This table gives formation energy, volume per atom and maximum zone-centre phonon frequency without LO shift for 9 crystals that contain indium. None of these values are measured. They come from PET-OMat-S calculations carried out in UPET 0.3.1.

```
crystal	structure	formation energy (eV/atom)	volume per atom (Å³)	max. phonon at Γ, no LO shift (cm⁻¹)
AlGa2In2Sb5	R3m	-0.111	32.7	302.4
AlGaIn2Sb4	I-4	-0.122	33.1	289.5
In2SbP	P-4m2	-0.126	31.3	262.5
Ga5In2Sb5As2	Cm	-0.152	29.8	224.5
ZrInCoAu	P4mm	-0.270	18.3	186.6
In3Ni2Pd	Cmmm	-0.276	18.7	228.7
AlGa4InAs6	P3m1	-0.321	24.7	349.3
YMgInAu	F-43m	-0.576	22.4	185.1
Y2InN3	P-3m1	-1.108	14.2	551.7
```

Of all the crystals listed, Y2InN3 has the highest maximum zone-centre phonon frequency without LO shift, at 551.7 cm⁻¹. The lowest value belongs to YMgInAu, at 185.1 cm⁻¹. Sorting the table by maximum zone-centre phonon frequency without LO shift does not bring the volume per atom into any recognizable order.